Calculations with PBEsol in VASP give the density of states near the Fermi level and volume per atom of 10 crystals of space group I4/mmm, collected in the table below. The mean atomic mass is not a result of the calculations. It follows directly from the chemical formula.

```
crystal,DOS within 0.2 eV of the Fermi level (states/eV per atom),mean atomic mass (u),volume per atom (Å³)
La2As,1.3,117.58,27.57
Hf2Ru3N5,0.6,73.02,10.29
TiTaGe,0.6,100.48,16.69
TiPd3,0.5,91.78,14.53
LaPd2Si2,0.5,81.58,17.83
Ta3Pt4,0.5,189.02,16.22
AlPt2,0.4,139.05,14.42
Ni2PtSi6,0.3,53.44,14.02
TiGa5Cu2,0.3,65.45,14.18
Hf2Si3N5,0.2,51.13,10.15
```

Where the mean atomic mass is higher, the volume per atom is mostly larger too. AlPt2 and LaPd2Si2 go against this tendency. AlPt2 has the higher mean atomic mass (139.05 u against 81.58 u), yet its volume per atom is smaller than that of LaPd2Si2: 14.42 Å³ compared with 17.83 Å³.